Crystals that contain carbon: densities of states near the Fermi level

The densities of states near the Fermi level given here for 14 crystals that contain carbon are computed values. They come from TPSS calculations carried out with VASP 6.6.1. Structural relaxation was done separately, using LDA. The mean atomic mass in the table comes from the formula alone. No calculation was needed for it.

| crystal | structure | DOS within 0.2 eV of the Fermi level (states/eV per atom) | mean atomic mass (u) |
|---|---|---|---|
| Sc4CdSnC2 | P-6m2 | 0.650 | 54.4 |
| Zr4CdSnC2 | P-6m2 | 0.466 | 77.5 |
| Si3Pb3C2 | P3m1 | 0.396 | 91.2 |
| GeC | rock salt | 0.392 | 42.3 |
| Ti4CdSnC2 | P-6m2 | 0.386 | 55.8 |
| Hf4CdSnC2 | P-6m2 | 0.333 | 121.1 |
| NbW2CN2 | P-6m2 | 0.291 | 83.4 |
| Si3Ge3C2 | P3m1 | 0.212 | 40.8 |
| GePb5C4 | R3m | 0.185 | 115.7 |
| Nb2W3C2N3 | Pm | 0.176 | 80.3 |
| GePb2C | Pmn2_1 | 0.136 | 124.8 |
| Si2GeC | Pmn2_1 | 0.126 | 35.2 |
| GeSn2C | Pmn2_1 | 0.083 | 80.5 |
| Si2Ge3C | Imm2 | 0.060 | 47.7 |

The density of states near the Fermi level of Sc4CdSnC2 is the highest in this set, at 0.650 states/eV per atom. At the other end, Si2Ge3C has a density of states near the Fermi level of 0.060 states/eV per atom. Knowing the mean atomic mass of a crystal in this table does not help predict its density of states near the Fermi level. Averaged over the 4 crystals that contain cadmium, the density of states near the Fermi level is 0.459 states/eV per atom. Averaged over the rest, it is 0.206 states/eV per atom.